Listed below are the distance to the site's neighbours, change in volume per atom and density of states near the Fermi level of 18 point defects in crystals that contain niobium, as calculated with PBEsol in the unnamed code.

```
crystal,crystal structure,defect,mean distance to neighbours (Å),change in volume (%),DOS within 0.4 eV of the Fermi level (states/eV per atom)
NbAl6W,P4/mmm,8.33% Zn,2.76,-0.7,0.3
Nb2AsP,Imm2,"S-doped, cell of 36 atoms",2.54,-0.7,0.3
NbN,NiAs type,"Re-doped, cell of 36 atoms",2.14,-0.3,0.2
NbMoN2,P-6m2,"Mn-doped, cell of 36 atoms",2.21,-0.2,0.4
NbC,rock salt,"N-doped, cell of 54 atoms",2.27,-0.1,0.4
Hf5NbC6,P-3m1,"Ta-doped, cell of 48 atoms",2.24,0.0,0.2
NbAl2Ni,I-4m2,20% Ta,2.72,0.0,0.8
HfTi2NbN4,C2/m,16.7% Zr,2.22,0.1,0.4
TiNbGe2,Amm2,11.1% Ag,2.89,0.6,0.6
TaNbP2,Cm,"Ge-doped, cell of 36 atoms",2.57,0.6,0.3
TiNb2Mo4,Fmm2,"Hf-doped, cell of 28 atoms",2.99,0.7,0.8
TaNbN2,P-6m2,6.25% F,2.29,1.0,0.2
Ti2NbSi2,P4/mbm,"Sc-doped, cell of 30 atoms",2.65,1.1,0.5
NbRu3,Cu3Au type,25% Zr,2.79,1.4,1.1
Hf2Ti5NbSi8,Pmm2,"Y-doped, cell of 32 atoms",2.98,1.7,0.6
HfTa4Nb2C7,R3m,4.76% P,2.44,2.2,0.3
Nb,bcc,6.25% Ba,2.94,3.5,1.3
NbMnC,Pnc2,"P-doped, cell of 24 atoms",2.30,4.7,0.7
```

On the whole, a larger distance to the site's neighbours tends to come with a higher density of states near the Fermi level. NbAl6W with 8.33% Zn and P-doped NbMnC go against this tendency. With a distance to the site's neighbours of 2.76 Å, NbAl6W with 8.33% Zn is above P-doped NbMnC (2.30 Å), while the density of states near the Fermi level of NbAl6W with 8.33% Zn, 0.3 states/eV per atom, is lower than that of P-doped NbMnC, 0.7 states/eV per atom. The distance to the site's neighbours is almost equal for TaNbN2 with 6.25% F (2.29 Å) and P-doped NbMnC (2.30 Å). Their density of states near the Fermi level differs clearly, with 0.2 states/eV per atom against 0.7 states/eV per atom. Looking at the distance to the site's neighbours column, the values range from 2.14 Å for Re-doped NbN up to 2.99 Å for Hf-doped TiNb2Mo4.